# Computed maximum shift of a host atom and maximum gap near the Fermi level of selected point defects in crystals that contain indium

This table contains calculated values of maximum shift of a host atom and maximum gap near the Fermi level for 8 point defects in crystals that contain indium. All calculations were done in VASP using PBE.

```
crystal	crystal structure	defect	max. shift of a host atom (Å)	max. gap near the Fermi level (eV)
GaInCdO4	Imma	O vacancy (next to 1 Cd, 1 Ga and 2 In), cell of 27 atoms	0.46	0.4
Al2InSb3	P3m1	In-on-Al antisite (site 2 of 2), cell of 24 atoms	0.14	0.4
Al3GaIn2N6	P3m1	H interstitial, cell of 37 atoms	0.26	0.5
AlGa3In4N8	P-4	Al-on-In antisite (site 1 of 3), cell of 32 atoms	0.22	0.6
Ga5InN6	Pm	In-on-Ga antisite (site 3 of 5), cell of 24 atoms	0.16	0.8
Al2GaIn3N6	Cm	Ga-on-In antisite (site 1 of 3), cell of 36 atoms	0.16	0.8
Ga3InN4	P3m1	N vacancy (site 2 of 4), cell of 31 atoms	0.12	1.0
YAl2InN4	P3m1	F interstitial, cell of 33 atoms	0.12	1.6
```

For most crystals in the table, a larger maximum gap near the Fermi level corresponds to a smaller maximum shift of a host atom. This does not hold for the Al-on-In antisite in AlGa3In4N8 and the In-on-Al antisite in Al2InSb3: the Al-on-In antisite in AlGa3In4N8 has the larger maximum gap near the Fermi level of the two, 0.6 eV compared with 0.4 eV, while its maximum shift of a host atom of 0.22 Å is larger than the 0.14 Å of the In-on-Al antisite in Al2InSb3.